The table lists density and lattice parameter a for 8 crystals of space group Pmmn that contain oxygen. All values were calculated with MACE-MPA-0+D3(BJ) in MACE.

```
crystal  density (g/cm³)  a (Å)
NaCoO2              4.58  2.831
AlHO2               2.95  2.910
AlClO               2.80  3.157
ZrHfO4              8.18  3.605
V2O5                3.30  3.629
Nb2O5               4.35  3.856
Ta2O5               7.46  3.878
CsRbO2              4.19  4.343
```

- ZrHfO4 has the highest density in the table, 8.18 g/cm³. AlClO has the lowest density, 2.80 g/cm³.
- In this table, the lattice parameter a does not clearly track the density.
- Nb2O5 and Ta2O5 nearly match in lattice parameter a, at 3.856 Å and 3.878 Å. They differ clearly in density, at 4.35 g/cm³ and 7.46 g/cm³.